Calculated values of the formation energy and net spin moment per atom for 9 crystals of four elements are collected in the table. The calculations used PBE in GPAW.

| crystal | formation energy (eV/atom) | net moment per atom (μB) |
|---|---|---|
| Ti3Cr3Al2C4 (P3m1) | −0.45 | 0.27 |
| ZrTi2MoO8 (C222) | −2.75 | 0.16 |
| Mn2ZnIn8Cu (P422) | 0.06 | 0.01 |
| Mn2BiSbO6 (R3) | −1.37 | 0.80 |
| TiIrRu2O8 (Pmmm) | −1.43 | 0.01 |
| BaCaMn2O6 (P-6m2) | −2.13 | 0.60 |
| MgVAsP (P-6m2) | −0.44 | 0.17 |
| Al2CoPtMo12 (Fm-3) | −0.12 | 0.04 |
| HfTi2VO8 (P422) | −2.78 | 0.08 |

The 3 crystals that contain manganese have a mean net spin moment per atom of 0.47 μB. For the others, the mean is 0.12 μB. No clear connection between formation energy and net spin moment per atom appears among the crystals listed.